Here are 13 scandium-doped crystals with their change in volume per atom and density of states near the Fermi level. The values come from PBEsol calculations run in the unnamed plane-wave code.

```
crystal    crystal structure                      defect  change in volume (%)  DOS within 0.4 eV of the Fermi level (states/eV per atom)
TaCo3             Cu3Au type  Sc-doped, cell of 32 atoms                 0.282                                                      1.151
Ti                    P6/mmm  Sc-doped, cell of 36 atoms                 0.869                                                      1.120
TaMo                    Cmmm  Sc-doped, cell of 32 atoms                 0.347                                                      0.774
Ti2CuAg                 P4mm  Sc-doped, cell of 32 atoms                 1.061                                                      0.621
Ti4Si3Ge                Fmmm  Sc-doped, cell of 32 atoms                 1.072                                                      0.618
MnRu2Sb              Heusler  Sc-doped, cell of 32 atoms                 0.909                                                      0.505
NiSi2               fluorite  Sc-doped, cell of 24 atoms                 5.020                                                      0.334
TiTaNb2C4               P2/m  Sc-doped, cell of 32 atoms                 0.395                                                      0.317
NbN                  WC type  Sc-doped, cell of 36 atoms                 0.072                                                      0.277
WSi2                  I4/mmm  Sc-doped, cell of 27 atoms                 1.627                                                      0.208
CaCuO2                P4/mmm  Sc-doped, cell of 32 atoms                -1.192                                                      0.165
TiB2                  P6/mmm  Sc-doped, cell of 24 atoms                 1.884                                                      0.127
ZrB2                  P6/mmm  Sc-doped, cell of 54 atoms                -0.169                                                      0.078
```

The highest density of states near the Fermi level here belongs to Sc-doped TaCo3, at 1.151 states/eV per atom. The lowest density of states near the Fermi level belongs to Sc-doped ZrB2, at 0.078 states/eV per atom. There's no clear trend linking the change in volume per atom to the density of states near the Fermi level among these crystals. Taking the 3 crystals that contain tantalum as one group, their mean density of states near the Fermi level is 0.747 states/eV per atom, while the other crystals average 0.405 states/eV per atom.